# Computed maximum shift of a host atom and outward shift of the neighbours for gold vacancies

The following table summarizes the maximum shift of a host atom and outward shift of the neighbours calculated for 9 gold vacancies, where every calculation used PET-OMAD-S in UPET 0.3.1.

```
crystal   crystal structure                                                defect  max. shift of a host atom (Å)  mean outward shift of neighbours (Å)
Au3Pt            Cu3Au type                          Au vacancy, cell of 31 atoms                          0.083                                −0.052
AuPd                   R-3m                          Au vacancy, cell of 31 atoms                          0.066                                −0.047
AuPt                   R-3m                          Au vacancy, cell of 31 atoms                          0.076                                −0.056
Zr3Au                 Pm-3n                          Au vacancy, cell of 31 atoms                          0.019                                 0.018
InAuSe2                 R3m                          Au vacancy, cell of 27 atoms                          1.173                                −0.525
AlGa7Au4               Amm2  Au vacancy (next to 2 Al and 6 Ga), cell of 23 atoms                          0.314                                −0.203
Cu3AuSn4               P2/m                          Au vacancy, cell of 31 atoms                          0.167                                −0.132
CuAu2                 P-3m1                          Au vacancy, cell of 26 atoms                          0.099                                −0.056
In3Au2Sn                R3m  Au vacancy (next to 7 In and 1 Sn), cell of 23 atoms                          0.225                                −0.150
```

A smaller maximum shift of a host atom is mostly found in crystals whose outward shift of the neighbours is larger. For the Au vacancy in Au3Pt and the Au vacancy in AuPt the tendency does not hold. With −0.052 Å, the outward shift of the neighbours of the Au vacancy in Au3Pt is larger than the −0.056 Å of the Au vacancy in AuPt, yet its maximum shift of a host atom, 0.083 Å, is larger than 0.076 Å.